Table of ionisation energy and mean nearest-neighbour distance for films that contain carbon

The table below lists ionisation energy and mean nearest-neighbour distance for 11 films that contain carbon. All values were calculated with PBEsol in GPAW 26.7.0.

```
crystal,crystal structure,film,ionisation energy (eV),mean nearest-neighbour distance (Å)
Ba2Li2CS(11-20),P-6m2,8.3 Å,2.3,2.41
Y4SeC2S(11-20),–,"7 Å, S at the surface",3.2,2.40
AlInTeC(11-20),R3m,5.8 Å,4.7,2.16
Si2Ge3C(11-20),P3m1,7.4 Å,4.7,2.15
Si3Ge2C(100),I-4m2,3.6 Å,4.3,2.09
Si4GeC(11-20),P3m1,3.6 Å,5.0,2.06
Ge3C2(110),Imm2,8.1 Å,4.6,2.03
Nb2SeCO2(100),P2_1,10.9 Å,6.5,2.02
Al2CS(11-20),P3m1,6.9 Å,4.9,1.99
SiGe2C(11-20),P3m1,3.5 Å,4.8,1.95
LiC(010),Immm,21.7 Å,6.2,1.72
```

Mean nearest-neighbour distance and ionisation energy mostly move in opposite directions. Where the mean nearest-neighbour distance is larger, the ionisation energy is usually lower. AlInTeC(11-20) and Si3Ge2C(100) go against this. AlInTeC(11-20) has the larger mean nearest-neighbour distance, 2.16 Å against 2.09 Å. Yet its ionisation energy is higher, 4.7 eV against 4.3 eV. Si4GeC(11-20) and SiGe2C(11-20) form a further exception. Si4GeC(11-20) has 2.06 Å for its mean nearest-neighbour distance and SiGe2C(11-20) has 1.95 Å, so the mean nearest-neighbour distance of Si4GeC(11-20) is larger. Even so, Si4GeC(11-20) has an ionisation energy of 5.0 eV, which is higher than the 4.8 eV of SiGe2C(11-20). Similar mean nearest-neighbour distance doesn't mean similar ionisation energy here. Ge3C2(110) and Nb2SeCO2(100) have 2.03 Å and 2.02 Å for the first, and 4.6 eV and 6.5 eV for the second. For the 3 crystals that contain sulfur, I get a mean ionisation energy of 3.5 eV. The remaining ones give 5.1 eV.